For 12 crystals of space group Cm that contain oxygen, PET-OMAD-S calculations in UPET yield the density and mean nearest-neighbour distance shown in the table. The calculations do not produce the mean atomic mass. The formula determines it.

```
crystal,density (g/cm³),mean atomic mass (u),mean nearest-neighbour distance (Å)
LaY5O9,5.8,48.5,2.242
MgZn4O5,5.1,36.6,1.968
Y2HfTiO7,5.1,46.9,1.939
Mg2In2CdSiO8,5.4,39.1,1.931
LuAlGaInO6,7.1,48.2,1.927
ScGa3O6,5.5,35.0,1.922
ZrTiO4,4.2,33.8,1.911
ZrHfTi2O8,5.2,41.1,1.904
AlInO3,5.7,38.0,1.898
ZrHf2SiO8,6.8,50.4,1.884
HfSi2Ge4SnO16,6.4,37.5,1.864
WMo2TeO12,5.1,43.5,1.818
```

The table shows no clear relation between the mean nearest-neighbour distance and the density. LaY5O9 has the largest mean nearest-neighbour distance in the table, at 2.242 Å, and WMo2TeO12 the smallest, at 1.818 Å. With a mean nearest-neighbour distance of 1.922 Å for ScGa3O6 and 1.911 Å for ZrTiO4, the two match closely, yet their densities differ clearly: 5.5 g/cm³ against 4.2 g/cm³.

The calculations say nothing about whether each of these crystals can be made. Some of them exist only on paper.